Computed values of surface energy and density of states near the Fermi level for films with (001) faces that contain molybdenum

For 12 films with (001) faces that contain molybdenum, the surface energy and density of states near the Fermi level were calculated with PBEsol, using SIESTA, and the results are collected in the following table.

```
crystal	crystal structure	film	surface energy (J/m²)	DOS within 0.2 eV of the Fermi level (states/eV per atom)
MoO2(001)	P4_2/mnm	4.7 Å	1.61	0.3
Ni4Mo(001)	I4/m	3.5 Å	3.24	1.4
MoSi2(001)	I4/mmm	15.6 Å	2.73	0.2
WMo(001)	P2_1/m	20.5 Å	3.95	0.6
Ti2MoSi6(001)	C222	19.4 Å	2.29	0.5
HfMoSi(001)	Pnma	12.2 Å	2.77	0.5
NiRuMo(001)	C2/m	12.0 Å	3.42	1.1
WMo2(001)	Fmmm	13.3 Å	3.29	0.8
Ti2Mo5(001)	C2/m	13.9 Å	3.53	1.0
Pt2Mo(001)	Immm	12.4 Å	2.89	0.8
Ba2MoO4(001)	I4/mmm	13.5 Å	0.57	0.4
Fe2MoB4(001)	Immm	18.8 Å	2.87	0.5
```

Of the crystals listed, Ni4Mo(001) has the highest density of states near the Fermi level (1.4 states/eV per atom), while MoSi2(001) has the lowest density of states near the Fermi level (0.2 states/eV per atom). If the crystals are compared pairwise, the one with the higher density of states near the Fermi level mostly also has the higher surface energy. If Ni4Mo(001) is compared with WMo(001), the tendency is seen to be reversed. The density of states near the Fermi level of Ni4Mo(001) (1.4 states/eV per atom) is higher than that of WMo(001) (0.6 states/eV per atom), whereas its surface energy (3.24 J/m²) is lower than that of WMo(001) (3.95 J/m²). For the 3 crystals that contain silicon, the density of states near the Fermi level averages 0.4 states/eV per atom. The remaining crystals average 0.8 states/eV per atom.